# Shear modulus and minimum optical phonon frequency of crystals of space group Pmm2 that contain phosphorus

This record gives calculated shear modulus and minimum optical phonon frequency for 19 crystals of space group Pmm2 that contain phosphorus. The calculations were run in UPET with PET-OMAD-S.

| crystal | shear modulus (GPa) | min. optical phonon at Γ (cm⁻¹) |
|---|---|---|
| Ta2ReMoP4 | 109.0 | 92.4 |
| TaNb5P6 | 102.3 | 123.1 |
| B4SbAs2P | 100.5 | 122.9 |
| Nb2AsP | 83.8 | 72.3 |
| Al2Ga2PN3 | 74.3 | 111.4 |
| Al3Ga3P5N | 48.6 | 65.6 |
| Ga3BSbP3 | 45.9 | 63.7 |
| Ga8SbAs6P | 37.5 | 63.9 |
| AlGa3SbP3 | 36.8 | 59.7 |
| AlGa3Sb2P2 | 34.1 | 51.7 |
| AlGaSbP | 33.9 | 75.0 |
| Ga3InSbP3 | 32.5 | 48.6 |
| GaSb3As3P | 26.8 | 48.8 |
| GaInSbP | 25.3 | 56.2 |
| In8SbAs6P | 24.7 | 43.9 |
| AlIn3Sb3P | 22.8 | 37.2 |
| GaIn3Sb3P | 22.2 | 36.0 |
| Mg3SbP | 21.9 | 70.5 |
| Cd3AsP | 20.3 | 25.1 |

As a rule, where the shear modulus was higher, the minimum optical phonon frequency was higher too. The trend did not hold for AlGa3Sb2P2 compared with Mg3SbP. Although AlGa3Sb2P2 had the higher shear modulus (34.1 GPa versus 21.9 GPa), its minimum optical phonon frequency (51.7 cm⁻¹) was lower than that of Mg3SbP (70.5 cm⁻¹). The tendency also failed for Ga3BSbP3 compared with AlGaSbP. The shear modulus was higher for Ga3BSbP3, at 45.9 GPa against 33.9 GPa for AlGaSbP, and yet the minimum optical phonon frequency of Ga3BSbP3, at 63.7 cm⁻¹, was lower than the 75.0 cm⁻¹ of AlGaSbP. Of all entries, TaNb5P6 had the highest minimum optical phonon frequency (123.1 cm⁻¹) and Cd3AsP the lowest (25.1 cm⁻¹). Calculations of this kind did not show whether all of these crystals could be synthesised, and some were known only as hypothetical structures.